The table below lists minimum direct gaps for 7 crystals that contain germanium, calculated with PBE in VASP. The structures used were those relaxed previously with PBEsol, a separate method. The column for mean atomic mass is obtained from the formula of each crystal and not from the calculations.

```
crystal,structure,minimum direct gap (eV),mean atomic mass (u)
Si7Ge5,Cm,0.671,46.65
Si2Ge,P-3m1,1.185,42.93
MgZnGe2O6,R3,3.095,33.09
Ge3N4,I-43d,1.946,39.13
MgGa2GeN4,I-4,2.003,36.55
ZnGeO3,R-3,2.595,37.20
MgTiGeO5,Amm2,2.928,28.10
```

A larger minimum direct gap mostly goes together with a lower mean atomic mass in this table. One departure from this concerns MgZnGe2O6 and MgTiGeO5. Although the minimum direct gap of MgZnGe2O6 is larger, at 3.095 eV against 2.928 eV, its mean atomic mass is higher, at 33.09 u against 28.10 u. A mean minimum direct gap of 2.873 eV is found for the 3 crystals that contain oxygen, and one of 1.451 eV for the others. Of all entries, MgZnGe2O6 has the largest minimum direct gap (3.095 eV) and Si7Ge5 the smallest (0.671 eV).